# Results for crystals that contain gallium: band gaps

For 7 crystals that contain gallium, the band gaps were calculated with PBE+U, using Quantum ESPRESSO, and are summarised in the table. Structures relaxed previously with PBEsol were used for these calculations. Unlike the other values, the mean atomic mass was not calculated but taken from the formula.

| crystal | structure | band gap (eV) | mean atomic mass (u) |
|---|---|---|---|
| AlGaCu2O4 | P-3m1 | 1.808 | 35.97 |
| InGaZnO4 | R3m | 1.657 | 44.85 |
| ScGaCu2O4 | P-3m1 | 1.522 | 38.22 |
| Na2AlGaO4 | P-3m1 | 1.384 | 25.84 |
| AlGaAg2O4 | P-3m1 | 1.150 | 47.06 |
| GaInCu2O4 | P-3m1 | 0.851 | 46.95 |
| AlGaIn2O4 | P-3m1 | 0.000 | 48.79 |

On the whole, the band gap is smaller where the mean atomic mass is higher, although the tendency is not strict. The tendency does not hold for InGaZnO4 compared with Na2AlGaO4. With mean atomic mass values of 44.85 u and 25.84 u, their band gaps are 1.657 eV and 1.384 eV, so the band gap of InGaZnO4 is larger. A mean band gap of 0.836 eV is obtained for the 3 crystals that contain indium, compared with 1.466 eV for the rest.